# Crystals of space group P2 that contain sulfur: band gap and mean nearest-neighbour distance

The table lists band gap and mean nearest-neighbour distance for 13 crystals of space group P2 that contain sulfur, calculated with PBEsol in VASP.

```
crystal        band gap (eV)  mean nearest-neighbour distance (Å)
Mg5ZnSeS5              2.871                                 2.41
Mg3ZnBe2Cd2S8          2.562                                 2.29
Si2GeSnS8              1.942                                 2.18
AlGaHgS4               1.865                                 2.31
Zn2SeS                 1.068                                 2.38
ZnPb5SeS5              0.654                                 2.66
Zn2Cd2TeSe2S           0.575                                 2.47
Zn6TeSe3S2             0.475                                 2.42
ZnHgS2                 0.342                                 2.38
Hf3SnS8                0.166                                 2.49
Cu4SeSO2               0.000                                 2.04
HfSiGeSnS8             0.000                                 2.27
ZnHg5SeS5              0.000                                 2.47
```

Here the mean nearest-neighbour distance says little about the band gap. For Mg5ZnSeS5 and Zn6TeSe3S2 the mean nearest-neighbour distance is close, 2.41 Å and 2.42 Å, while the band gap is clearly apart, 2.871 eV and 0.475 eV.

These results say nothing about whether every listed crystal can be made, and some have never existed outside of paper.